Mean nearest-neighbour distance and surface energy of films with (11-20) faces, calculated values

Using UPET at the PET-MAD-S 1.6 level, I obtained the mean nearest-neighbour distance and surface energy of 12 films with (11-20) faces, as listed below.

| crystal | crystal structure | film | mean nearest-neighbour distance (Å) | surface energy (J/m²) |
|---|---|---|---|---|
| TiNbC2(11-20) | R-3m | 9.3 Å | 2.12 | 3.711 |
| TaN(11-20) | WC type | 8.8 Å | 2.14 | 3.335 |
| Al4CuPt(11-20) | R-3m | 6.2 Å | 2.45 | 1.465 |
| ThAg2(11-20) | P6/mmm | 12.0 Å | 2.94 | 1.302 |
| HfMoN2(11-20) | P-6m2 | 5.4 Å | 2.11 | 1.210 |
| In4AsP3(11-20) | P3m1 | 6.3 Å | 2.54 | 0.659 |
| AlInAsP(11-20) | P3m1 | 8.2 Å | 2.43 | 0.632 |
| Ga3Sb2As(11-20) | P3m1 | 4.3 Å | 2.52 | 0.472 |
| Zn3Te2Se(11-20) | P3m1 | 6.3 Å | 2.50 | 0.376 |
| KHgAs(11-20) | P6_3/mmc | 4.5 Å | 2.79 | 0.364 |
| MgZnTe2(11-20) | P3m1 | 6.7 Å | 2.64 | 0.338 |
| Bi(11-20) | R-3m | 4.6 Å | 3.04 | 0.230 |

The mean nearest-neighbour distance and the surface energy tend to move in opposite directions: where the mean nearest-neighbour distance is larger, the surface energy is mostly lower. Not every pair follows this. For ThAg2(11-20) the mean nearest-neighbour distance is 2.94 Å and for Zn3Te2Se(11-20) it is 2.50 Å, so ThAg2(11-20) has the larger mean nearest-neighbour distance, yet the surface energy of ThAg2(11-20), 1.302 J/m², is higher than that of Zn3Te2Se(11-20), 0.376 J/m². For TiNbC2(11-20) the mean nearest-neighbour distance is 2.12 Å, for HfMoN2(11-20) it is 2.11 Å, nearly the same value. The surface energy, in contrast, is 3.711 J/m² for TiNbC2(11-20) and 1.210 J/m² for HfMoN2(11-20).